Listed below are 10 crystals of four elements together with their band gaps, as calculated with PBE in VASP 6.6.1. The mean atomic mass is included for reference. It comes from the formula, not from the calculations.

| crystal | band gap (eV) | mean atomic mass (u) |
|---|---|---|
| CsPbI2Br (P4/mmm) | 1.4 | 134.8 |
| ScBSbP3 (P3m1) | 0.0 | 45.1 |
| MgZn2TeSe2 (Cmmm) | 0.0 | 73.4 |
| Na2PtH6O6 (P-3) | 2.5 | 22.9 |
| ZrAl3B3N (P-6m2) | 0.0 | 27.3 |
| K2NaBCl6 (P1) | 4.8 | 32.5 |
| ZnCdTeS4 (I-4) | 1.0 | 61.9 |
| AlGeSbH2 (P2/m) | 0.0 | 44.7 |
| MgZn2TeSe2 (I-4m2) | 1.2 | 73.4 |
| In5Bi7Te5Se7 (P1) | 0.0 | 134.5 |

In this table, the mean atomic mass and the band gap show no clear relation to each other.